## Results for crystals of three elements: minimum direct gaps

Below are the minimum direct gaps of 9 crystals of three elements. They were calculated, not measured. The method was rSCAN, and the program was GPAW. Structures were not relaxed in this step. They had been relaxed beforehand with r2SCAN. Mean atomic masses come from the formulas alone. No calculation was needed for them.

| crystal | structure | minimum direct gap (eV) | mean atomic mass (u) |
|---|---|---|---|
| KScS2 | R-3m | 2.826 | 37.0 |
| WBi2O6 | Cmce | 1.194 | 77.5 |
| Si3SnO8 | Fmm2 | 4.250 | 27.6 |
| TaNbO5 | Cmcm | 1.731 | 50.6 |
| NaPSe2 | C2/m | 0.856 | 53.0 |
| Cu2HgCl4 | I-42m | 0.233 | 67.1 |
| ZrWO5 | Pm | 1.326 | 50.7 |
| BeSeO4 | I-4 | 5.518 | 25.3 |
| Lu3AsSe3 | R3m | 1.238 | 119.5 |

BeSeO4 has the largest minimum direct gap of the table, 5.518 eV. Cu2HgCl4 has the smallest, 0.233 eV. Crystals with a higher mean atomic mass mostly have a smaller minimum direct gap. Lu3AsSe3 does not fit this pattern when set beside NaPSe2. Its mean atomic mass is higher, 119.5 u against 53.0 u. Its minimum direct gap is larger, 1.238 eV against 0.856 eV. Taken together, the 5 crystals that contain oxygen average 2.804 eV in minimum direct gap. The remaining crystals average 1.288 eV.